A table of bulk modulus, transverse speed of sound and Young's modulus for crystals of space group Fd-3m

Using LDA in SIESTA, we calculated the bulk modulus, transverse speed of sound and Young's modulus of 7 crystals of space group Fd-3m, and the results are listed below.

```
crystal  bulk modulus (GPa)  transverse speed of sound (km/s)  Young's modulus (GPa)
LiGa                     53                               2.8                  88.32
RbAlO2                  104                               3.3                 110.73
Co3N4                   330                               3.3                 203.61
CsAlO2                  106                               3.1                 125.73
Nb                      189                               2.4                 134.05
SnS2                     44                               2.5                  70.80
TiO2                    101                               3.0                  48.40
```

On the whole, Young's modulus and bulk modulus go together here: where the Young's modulus is higher, the bulk modulus is usually higher too. Counterexample: LiGa, Young's modulus 88.32 GPa, bulk modulus 53 GPa, against TiO2, Young's modulus 48.40 GPa, bulk modulus 101 GPa. The Young's modulus is higher for LiGa, the bulk modulus lower. For bulk modulus, the extremes are Co3N4 (330 GPa), with the highest value, and SnS2 (44 GPa), with the lowest value.